## Results for crystals of space group P-6m2 that contain nitrogen: mean nearest-neighbour distance, density and formation energy

Listed below are the mean nearest-neighbour distance, density and formation energy of 9 crystals of space group P-6m2 that contain nitrogen. The numbers come from calculations with optB86b-vdW as the method and VASP as the code. No calculation enters the mean atomic mass, which follows from the composition given by each formula.

| crystal | mean nearest-neighbour distance (Å) | mean atomic mass (u) | density (g/cm³) | formation energy (eV/atom) |
|---|---|---|---|---|
| ZrHfN2 | 2.27 | 74 | 10.5 | -1.95 |
| AlBN2 | 1.66 | 16 | 2.5 | -0.57 |
| ZnGeN2 | 1.89 | 42 | 5.2 | 0.60 |
| BSbN2 | 1.98 | 40 | 5.5 | 1.44 |
| Ti5C2N3 | 2.16 | 31 | 5.0 | -1.06 |
| ZnSnN2 | 2.00 | 53 | 5.9 | 0.64 |
| ZnSiN2 | 1.82 | 30 | 4.3 | 0.28 |
| TaVN2 | 2.12 | 65 | 11.2 | -1.24 |
| ScBN2 | 1.86 | 21 | 3.2 | -0.06 |

In the mean nearest-neighbour distance column, the top value is found for ZrHfN2 and the bottom value for AlBN2, 2.27 Å and 1.66 Å respectively. The mean atomic mass and the mean nearest-neighbour distance move mostly in the same direction: a higher mean atomic mass usually goes with a larger mean nearest-neighbour distance. The tendency does not hold for ZnGeN2 compared with Ti5C2N3. With 42 u its mean atomic mass is higher than the 31 u of Ti5C2N3, while its mean nearest-neighbour distance of 1.89 Å is smaller than 2.16 Å. For ZnSiN2 1.82 Å, ZnGeN2 1.89 Å, ZnSnN2 2.00 Å, each step down the group brings an increase in mean nearest-neighbour distance.